### Calculated Young's modulus and elastic constant C12 of crystals of three elements

This table gives Young's modulus and elastic constant C12 for 10 crystals of three elements. Calculations done in the unnamed plane-wave code at the PBE level.

| crystal | structure | Young's modulus (GPa) | C12 (GPa) |
|---|---|---|---|
| RbKBr2 | P4/mmm | 17.1 | 4 |
| Cs5Ca2As3 | I4/mmm | 25.6 | 15 |
| In2SbP | P-4m2 | 60.5 | 20 |
| YScSn | I4/mmm | 94.4 | 50 |
| YTlO3 | R32 | 103.8 | 114 |
| Sc4Se3O3 | R32 | 104.8 | 90 |
| LiGaO2 | R-3m | 182.0 | 92 |
| CsSe2O6 | Fd-3m | 195.7 | 51 |
| TiNbO4 | P-42_1m | 245.3 | 186 |
| TaAlRu2 | P4/mmm | 306.9 | 148 |

The elastic constant C12 of TiNbO4 is the highest here, 186 GPa. That of RbKBr2 is the lowest, 4 GPa. Young's modulus and elastic constant C12 tend to rise together here. There are exceptions.

CsSe2O6 is an exception with respect to YTlO3. Its Young's modulus is higher (195.7 GPa against 103.8 GPa), but its elastic constant C12 is lower (51 GPa against 114 GPa). The 5 crystals that contain oxygen average 107 GPa in elastic constant C12. The others average 47 GPa.